## Films with (11-20) faces that contain oxygen compared by band gap and electron affinity

Using VASP and HSE06, the band gap and electron affinity were calculated for 9 films with (11-20) faces that contain oxygen, as listed in the table below. All calculations start from structures that had already been relaxed with r2SCAN.

| crystal | crystal structure | film | band gap (eV) | electron affinity (eV) |
|---|---|---|---|---|
| LiTaO3(11-20) | R3c | 5.2 Å | 5.4 | 1.9 |
| ZnSiO3(11-20) | R3m | 7.8 Å | 4.6 | 3.5 |
| MgO(11-20) | wurtzite | 6.6 Å | 4.6 | 2.2 |
| CaSb2O6(11-20) | P-31m | 5.3 Å | 4.0 | 4.1 |
| LaLuO3(11-20) | P3m1 | 7.5 Å | 3.9 | 1.2 |
| MgZnO2(11-20) | R3m | 8.1 Å | 3.6 | 3.0 |
| NaBiO3(11-20) | R-3 | 5.6 Å | 2.5 | 5.3 |
| BaSrO2(11-20) | P-6m2 | 7.3 Å | 1.7 | 1.0 |
| LiTaO2(11-20) | P6_3/mmc | 7.2 Å | 0.6 | 2.6 |

Of all the crystals listed, NaBiO3(11-20) comes out with the largest electron affinity (5.3 eV), while BaSrO2(11-20) has the smallest (1.0 eV). The electron affinity does not follow the band gap in any clear way here.